Table of lattice parameter a and lattice thermal conductivity at 300 K for crystals with the zinc-blende structure

UPET 0.3.1 calculations at the PET-OMat-S+D3(BJ) level gave the lattice parameter a and lattice thermal conductivity at 300 K of the 8 crystals with the zinc-blende structure listed here.

```
crystal  a (Å)  lattice thermal conductivity at 300 K (W/(m K))
BAs      4.772                                          1072.88
BN       3.604                                           800.06
SiC      4.345                                           481.40
BeSe     5.110                                           126.98
GaP      5.445                                           111.31
ZnO      4.595                                            54.15
MgTe     6.421                                             8.66
HgS      5.920                                             1.41
```

- Where the lattice thermal conductivity at 300 K is higher, the lattice parameter a is mostly smaller.
- One exception: BAs has a higher lattice thermal conductivity at 300 K than SiC (1072.88 W/(m K) against 481.40 W/(m K)), while its lattice parameter a is larger (4.772 Å against 4.345 Å).
- The highest lattice thermal conductivity at 300 K belongs to BAs, the lowest to HgS.